### Results for crystals that contain selenium: band gaps

The table below gives the band gaps of 8 crystals that contain selenium, as calculated with PBE in FLEUR. Before these calculations, the structures were relaxed with LDA. The mean atomic mass is not a result of the calculations but follows directly from the formula. As is usual for PBE, the calculated band gaps are expected to be smaller than measured ones.

```
crystal             band gap (eV)  mean atomic mass (u)
Mg2Zn3CdSe6 (P31m)          1.580                 69.25
SnSe (rock salt)            0.000                 98.84
Pb3TeSeS (P3m1)             0.330                143.37
CdSe (wurtzite)             0.725                 95.69
Mg5SeS4 (I4/mmm)            2.622                 32.87
LiInSe2 (I4/mcm)            1.310                 69.93
FeRuSe4 (P2/m)              0.408                 78.80
KMo3Se3 (P6_3/m)            0.000                 80.55
```

Where the mean atomic mass is higher, the band gap is mostly smaller. An exception is seen with Pb3TeSeS and KMo3Se3: Pb3TeSeS has the higher mean atomic mass (143.37 u against 80.55 u), yet its band gap (0.330 eV) is larger than that of KMo3Se3 (0.000 eV).